### Computed density and degree of spin polarisation near the Fermi level across crystals that contain vanadium

Using the unnamed code and rVV10, we calculated the density and degree of spin polarisation near the Fermi level of 13 crystals that contain vanadium, and the table that follows lists them for each crystal.

```
crystal,structure,density (g/cm³),degree of spin polarisation (%)
VS2,P6_3/mmc,3.551,53
VPtSe2S2,C2/m,6.346,67
VSnTe4,P2/m,6.242,30
VSe2,CdI2 type,5.559,7
V2Pb2Te5,P-3m1,7.005,91
VCrS4,P-6m2,3.708,35
VSe2,P-3m1,5.557,8
HfVS4,C2/m,4.853,93
V2Sn2Te5,P-3m1,6.109,92
VSe2,P6_3/mmc,5.485,46
VTe2,P6_3/mmc,6.360,41
V2Ge2Te5,P-3m1,6.007,95
VFeSe2S2,P-6m2,4.903,28
```

- Knowing the degree of spin polarisation near the Fermi level of a crystal here tells you little about its density, since the two show no clear connection.
- A useful series is VS2 3.551 g/cm³, VSe2 (P6_3/mmc) 5.485 g/cm³, VTe2 6.360 g/cm³. Only one element changes, moving down a group, and the density increases every time.
- If we split the table into the 5 crystals that contain sulfur and the remaining ones, the mean density is 4.672 g/cm³ for the first group and 6.040 g/cm³ for the second.
- As for the density, the two ends of the range are marked by V2Pb2Te5 with 7.005 g/cm³ and by VS2 with 3.551 g/cm³.